We calculated the lattice parameter a and Poisson's ratio of 8 crystals with the Heusler structure. The method was LDA, and the program was SIESTA. The mean atomic mass is not a calculated result. It follows directly from the chemical formula.

| crystal | a (Å) | Poisson's ratio | mean atomic mass (u) |
|---|---|---|---|
| LiGa2Au | 6.25 | 0.4214 | 85.84 |
| Hf2CoPd | 6.33 | 0.4143 | 130.58 |
| MnNi2Sn | 5.89 | 0.4040 | 72.76 |
| ZrZnAg2 | 6.42 | 0.3834 | 93.09 |
| MgGaNi2 | 5.78 | 0.3491 | 52.85 |
| Al2CuRh | 5.90 | 0.3487 | 55.10 |
| LiAlCu2 | 5.73 | 0.3026 | 40.25 |
| Li2CdSn | 6.50 | 0.2745 | 61.25 |

The Poisson's ratio generally increases with the mean atomic mass. This holds for most, though not necessarily all, of the crystals. The trend does not hold for Li2CdSn and MgGaNi2. Li2CdSn has a higher mean atomic mass than MgGaNi2 (61.25 u and 52.85 u). Its Poisson's ratio of 0.2745 is still lower than the 0.3491 of MgGaNi2.

Splitting the table helps here. The 3 crystals that contain lithium average 0.3328 in Poisson's ratio, and the rest average 0.3799. Of all crystals listed, LiGa2Au has the highest Poisson's ratio (0.4214). Li2CdSn has the lowest Poisson's ratio (0.2745).